The density, elastic constant C13, elastic constant C44 and elastic constant C12 of selected crystals that contain magnesium, as calculated

What follows is a table of density, elastic constant C13, elastic constant C44 and elastic constant C12 for 10 crystals that contain magnesium, computed with MACE at the MACE-MPA-0 level.

```
crystal     structure  density (g/cm³)  C13 (GPa)  C44 (GPa)  C12 (GPa)
MgRuO3            R3c            5.416        134       80.4        136
MgSn2PbO6          R3            7.026         57       33.7        110
MgAlNi6C2      P4/mmm            6.526        114       35.7        102
MgZn4O5           I-4            4.914        112       66.1         96
MgSiN2           P3m1            3.026         75       25.2         89
MgCu2SiO4       P-3m1            4.647         99       38.0         83
Mg2ZnS3          P3m1            2.619         38       18.2         44
Mg3HgSe2S2       P3m1            3.923         32       15.2         42
MgCdSe2         I-42d            4.280         36       22.5         36
Mg5Te4Se          R3m            3.607         26       10.6         30
```

Among the crystals listed, the highest elastic constant C12 belongs to MgRuO3 (136 GPa) and the lowest elastic constant C12 to Mg5Te4Se (30 GPa). Across the table, crystals with a higher elastic constant C12 tend to have a higher elastic constant C13 as well, although the trend is not strict. One departure from this trend is MgSn2PbO6: its elastic constant C12 of 110 GPa is higher than that of MgZn4O5 (96 GPa), yet its elastic constant C13, 57 GPa, is lower than the 112 GPa of MgZn4O5. Averaged over the 3 crystals that contain selenium, the elastic constant C12 is 36 GPa. For the remaining crystals the mean is 94 GPa.

Whether every crystal in this set can be made is not something these calculations reveal, and some of the structures exist only on paper.